Maximum atomic spin moment and density of states at the Fermi level in a set of crystals of four elements

For 6 crystals of four elements, the maximum atomic spin moment and density of states at the Fermi level were calculated with WC using SIESTA. The results are collected in the following table. All calculations used structures that had previously been relaxed with PBEsol. Mean atomic masses are also listed. They follow from the formula of each crystal rather than from the calculations.

| crystal | max. spin moment of an atom (μB) | mean atomic mass (u) | DOS at the Fermi level (states/eV per atom) |
|---|---|---|---|
| Ca2TiMnO6 (P4/mmm) | 2.6 | 28 | 0.081 |
| Ca2TiCrO6 (P4/mmm) | 1.8 | 28 | 0.309 |
| Y2MnCoPb2 (P-4m2) | 3.4 | 118 | 0.722 |
| FeMoBiP (P3m1) | 1.4 | 98 | 0.885 |
| FeMoSbP (P3m1) | 1.1 | 76 | 0.886 |
| La2MnCoPb2 (P-4m2) | 3.5 | 134 | 0.918 |

Of all crystals listed, La2MnCoPb2 shows the highest density of states at the Fermi level (0.918 states/eV per atom). At the other end of the range stands Ca2TiMnO6, with 0.081 states/eV per atom. As a rule, though not without exceptions, a higher density of states at the Fermi level is accompanied by a higher mean atomic mass. A counterexample is provided by FeMoSbP and Y2MnCoPb2. The former has the higher density of states at the Fermi level, 0.886 states/eV per atom as opposed to 0.722 states/eV per atom, but the lower mean atomic mass, 76 u as opposed to 118 u. Whether all of these crystals can actually be made is not addressed by calculations of this kind. Several exist only on paper.